Electron affinity and minimum direct gap for a set of films with (11-20) faces that contain oxygen

This table holds 6 films with (11-20) faces that contain oxygen. For each one it gives the electron affinity and minimum direct gap, as calculated with RPBE in SIESTA. The atomic positions and cells had been relaxed with PBEsol before these runs.

```
crystal           crystal structure   film  electron affinity (eV)  minimum direct gap (eV)
TaCuO3(11-20)                  R-3c  7.8 Å                   3.996                      1.4
NaScO2(11-20)                  R-3m  6.3 Å                   0.797                      3.4
LaLuY2O6(11-20)                P3m1  3.7 Å                   0.891                      3.4
MgScGaO4(11-20)                 R3m  8.2 Å                   2.185                      3.2
AlGaO3(11-20)                   R3c  4.9 Å                   4.490                      2.1
LaMg2TaO6(11-20)                R-3  5.6 Å                   1.960                      3.7
```

- As a rule, the electron affinity is smaller where the minimum direct gap is larger. The rule does not always hold.
- NaScO2(11-20) and LaMg2TaO6(11-20) are a counterexample. With 3.7 eV against 3.4 eV, LaMg2TaO6(11-20) has the larger minimum direct gap. But its electron affinity is larger: 1.960 eV, against 0.797 eV for NaScO2(11-20).
- The minimum direct gap ranges from 1.4 eV for TaCuO3(11-20) to 3.7 eV for LaMg2TaO6(11-20).